Computed volume per atom and band gap across crystals of space group R-3m

For 7 crystals of space group R-3m, the volume per atom and band gap were calculated with r2SCAN+D3(BJ) using GPAW, and the table gives the results. The mean atomic mass is not a calculated result but follows from the formula.

```json
[
  {"crystal": "Sb2Te3", "volume per atom (Å³)": 32.49, "band gap (eV)": 0.291, "mean atomic mass (u)": 125.26},
  {"crystal": "HgBr2", "volume per atom (Å³)": 29.93, "band gap (eV)": 2.075, "mean atomic mass (u)": 120.13},
  {"crystal": "CdBr2", "volume per atom (Å³)": 29.01, "band gap (eV)": 3.437, "mean atomic mass (u)": 90.74},
  {"crystal": "Se", "volume per atom (Å³)": 25.71, "band gap (eV)": 0.000, "mean atomic mass (u)": 78.97},
  {"crystal": "ZnBr2", "volume per atom (Å³)": 25.07, "band gap (eV)": 3.686, "mean atomic mass (u)": 75.06},
  {"crystal": "As", "volume per atom (Å³)": 21.58, "band gap (eV)": 0.000, "mean atomic mass (u)": 74.92},
  {"crystal": "GaSe", "volume per atom (Å³)": 24.55, "band gap (eV)": 1.308, "mean atomic mass (u)": 74.35}
]
```

Crystals with a larger volume per atom mostly have a higher mean atomic mass as well. Compare GaSe with As: the volume per atom is 24.55 Å³ against 21.58 Å³, while the mean atomic mass is 74.35 u against 74.92 u, so GaSe has the lower mean atomic mass despite the larger volume per atom. At 32.49 Å³, the volume per atom of Sb2Te3 is the largest in the set, and at 21.58 Å³, that of As is the smallest.